Calculated formation energy, volume per atom, Young's modulus and minimum optical phonon frequency of crystals of space group Cm

Here we collect the formation energy, volume per atom, Young's modulus and minimum optical phonon frequency of 16 crystals of space group Cm. The values come from calculations with PET-OMat-S, run in UPET 0.3.1.

| crystal | formation energy (eV/atom) | volume per atom (Å³) | Young's modulus (GPa) | min. optical phonon at Γ (cm⁻¹) |
|---|---|---|---|---|
| Al3Cu3Ru4 | -0.150 | 13.29 | 158 | 63 |
| MnFe2CoB2 | -0.301 | 8.95 | 303 | 138 |
| ZnInAgTe3 | -0.346 | 33.21 | 38 | 30 |
| Sc4In3N7 | -0.973 | 12.18 | 275 | 121 |
| Mg2Cd2TeSe3 | -0.859 | 30.00 | 40 | 36 |
| TiNb5C5 | -0.652 | 12.22 | 356 | 171 |
| ZrNb3C2 | -0.518 | 14.93 | 176 | 152 |
| Ga5InAs2P4 | -0.345 | 22.67 | 102 | 48 |
| Cd6Te5S | -0.474 | 34.50 | 36 | 29 |
| Cd5PbS6 | -0.584 | 27.66 | 33 | 37 |
| Co3Ni3Sn4S4 | -0.368 | 16.15 | 111 | 63 |
| Mg5SeS4 | -1.383 | 23.82 | 49 | 70 |
| AlIn2BiAs2 | -0.162 | 30.45 | 56 | 37 |
| Ge6Te5Se | -0.121 | 27.67 | 47 | 34 |
| In4AuSb5 | -0.042 | 35.11 | 23 | 29 |
| Al2In3As2P3 | -0.355 | 25.06 | 85 | 50 |

The lowest Young's modulus belongs to In4AuSb5 (23 GPa). The highest belongs to TiNb5C5 (356 GPa). There is an inverse trend between the Young's modulus and the volume per atom. Crystals with a higher Young's modulus mostly show a smaller volume per atom. An exception is AlIn2BiAs2. Its Young's modulus of 56 GPa is higher than the 33 GPa of Cd5PbS6. Its volume per atom of 30.45 Å³ is larger than the 27.66 Å³ of Cd5PbS6. Crystals that contain tellurium number 4. On average their Young's modulus is 40 GPa, against 144 GPa for the others.